# Table of maximum atomic spin moment, distance to the site's neighbours and density of states near the Fermi level for point defects in crystals that contain aluminium

The unnamed code was used to calculate maximum atomic spin moment, distance to the site's neighbours and density of states near the Fermi level at the PBEsol level for 8 point defects in crystals that contain aluminium, and the table reports the values obtained.

```
crystal    crystal structure                      defect  max. spin moment of an atom (μB)  mean distance to neighbours (Å)  DOS within 0.4 eV of the Fermi level (states/eV per atom)
Ti2Al3Co3                R3m                    8.33% Cd                             1.886                           2.8469                                                      0.966
MnAlGe                P4/nmm                    12.5% Sn                             1.866                           2.7118                                                      0.543
Al3Co                 P4/mmm  Mn-doped, cell of 32 atoms                             1.828                           2.5705                                                      0.499
Al2NiO4               spinel  Sb-doped, cell of 28 atoms                             1.383                           2.1003                                                      0.311
Mn2AlB2                 Cmmm  Fe-doped, cell of 25 atoms                             1.179                           2.1170                                                      0.565
TaAlCo2              Heusler  Si-doped, cell of 32 atoms                             0.998                           2.5084                                                      0.587
Al2Pt           antifluorite  Fe-doped, cell of 48 atoms                             0.946                           2.4475                                                      0.422
Ti2Al3Co                Pmm2                    16.7% Ga                             0.860                           2.6854                                                      0.795
```

The data show a tendency for a higher density of states near the Fermi level to go with a larger distance to the site's neighbours. Fe-doped Mn2AlB2 and Mn-doped Al3Co deviate from this tendency. Fe-doped Mn2AlB2 has the higher density of states near the Fermi level of the two (0.565 states/eV per atom against 0.499 states/eV per atom), yet its distance to the site's neighbours is smaller than that of Mn-doped Al3Co (2.1170 Å against 2.5705 Å).

Si-doped TaAlCo2 and MnAlGe with 12.5% Sn also run counter to the tendency. Of the two, Si-doped TaAlCo2 has the higher density of states near the Fermi level (0.587 states/eV per atom versus 0.543 states/eV per atom), while its distance to the site's neighbours is smaller (2.5084 Å versus 2.7118 Å). Distance to the site's neighbours ranges from 2.1003 Å for Sb-doped Al2NiO4 to 2.8469 Å for Ti2Al3Co3 with 8.33% Cd. For the subset of 4 crystals that contain cobalt, the average distance to the site's neighbours is 2.6528 Å. The complementary subset averages 2.3441 Å.